# Calculated band gap and mean nearest-neighbour distance for crystals of space group P2_1/m

This table covers 9 crystals of space group P2_1/m. Its columns give the band gap and mean nearest-neighbour distance. The numbers come from PBE+D3(BJ) calculations run in VASP.

| crystal | band gap (eV) | mean nearest-neighbour distance (Å) |
|---|---|---|
| ZrWTe4 | 0.000 | 2.810 |
| BiSbSe2Br2 | 1.236 | 2.812 |
| ZrTiTeSe3 | 0.000 | 2.625 |
| BiSbSe2Cl2 | 1.390 | 2.778 |
| BiSbSe2I2 | 1.251 | 2.868 |
| MoTeSe | 0.000 | 2.615 |
| TiReSe4 | 0.000 | 2.509 |
| ReMoSe4 | 0.000 | 2.516 |
| TiSnSe4 | 0.000 | 2.590 |

The mean nearest-neighbour distance is largest for BiSbSe2I2. Its value is 2.868 Å. The mean nearest-neighbour distance is smallest for TiReSe4. Its value is 2.509 Å. Now compare the mean nearest-neighbour distance with the band gap. Crystals with a larger mean nearest-neighbour distance mostly have a larger band gap as well. This is a tendency, not a strict rule.

Not every crystal follows this trend. Compare BiSbSe2Br2 with BiSbSe2Cl2. BiSbSe2Br2 has the larger mean nearest-neighbour distance of the two, 2.812 Å against 2.778 Å. Yet its band gap is smaller, 1.236 eV against 1.390 eV. Consider BiSbSe2Cl2 2.778 Å, BiSbSe2Br2 2.812 Å, BiSbSe2I2 2.868 Å. From one crystal to the next, one element is replaced by the next heavier one in its group. Each time, the mean nearest-neighbour distance increases.

With PBE+D3(BJ), calculated band gaps usually come out smaller than measured values. One caution applies here. Some of these crystals exist only on paper. Calculations of this kind do not tell us whether all of them can be made.